This table lists the band gaps of 13 crystals that contain sulfur, calculated with WC in Quantum ESPRESSO. Structural relaxation was carried out separately, with r2SCAN, before the properties were computed. Mean atomic masses are derived from the formulas and do not depend on the calculations.

| crystal | structure | mean atomic mass (u) | band gap (eV) |
|---|---|---|---|
| Na2SrSiS4 | I-42m | 36.24 | 2.92 |
| KLaSiS4 | P2_1/m | 47.76 | 2.56 |
| Ga2TeSeS | Cc | 75.62 | 1.79 |
| Ba2S3 | I4_1md | 74.17 | 1.53 |
| Mg5HgS6 | P3m1 | 42.87 | 1.28 |
| Mg2Cd4Se3S3 | P3m1 | 69.28 | 0.88 |
| PtS | P4_2/mmc | 113.57 | 0.38 |
| GaInS2 | I4/mcm | 62.17 | 0.00 |
| Co2NiS4 | spinel | 43.54 | 0.00 |
| GaIn3Te2S2 | F222 | 91.69 | 0.00 |
| Co9S8 | Fm-3m | 46.29 | 0.00 |
| SrCu4CS | P-6m2 | 55.12 | 0.00 |
| NiS | NiAs type | 45.38 | 0.00 |

Although their mean atomic mass is almost equal, 42.87 u for Mg5HgS6 and 43.54 u for Co2NiS4, the band gap differs markedly: 1.28 eV against 0.00 eV. The band gap does not follow the mean atomic mass in any evident way within this set. Measured band gaps are usually larger than those obtained with WC.